The table below lists band gap and density for 10 crystals that contain arsenic, all calculated with r2SCAN in VASP.

```
crystal        structure  band gap (eV)  density (g/cm³)
Zn2SnPbSb2As2       Fmm2          0.000            6.071
Ta2Nb3As5           R-3m          0.000            9.226
In2AsP            P4/mmm          0.000            6.356
Cd2AsCl            P-6m2          0.000            5.749
In2SbAs               Cm          0.000            5.565
Ga6Sb3AsP2          P31m          0.000            5.129
Cd2SiSnAs4          Fmm2          0.000            5.334
Al2BiAs            P-4m2          0.565            5.168
CsAsBr4             Cmmm          1.902            3.585
BAsO4                I-4          5.362            3.606
```

At one end of the density range we find Ta2Nb3As5 with 9.226 g/cm³, and at the other end CsAsBr4 with 3.585 g/cm³. The band gap and the density tend to move in opposite directions: where the band gap is larger, the density is mostly lower. Look at Al2BiAs and Ga6Sb3AsP2 to see that the rule is not strict: Al2BiAs has a larger band gap (0.565 eV against 0.000 eV), but a higher density (5.168 g/cm³ against 5.129 g/cm³).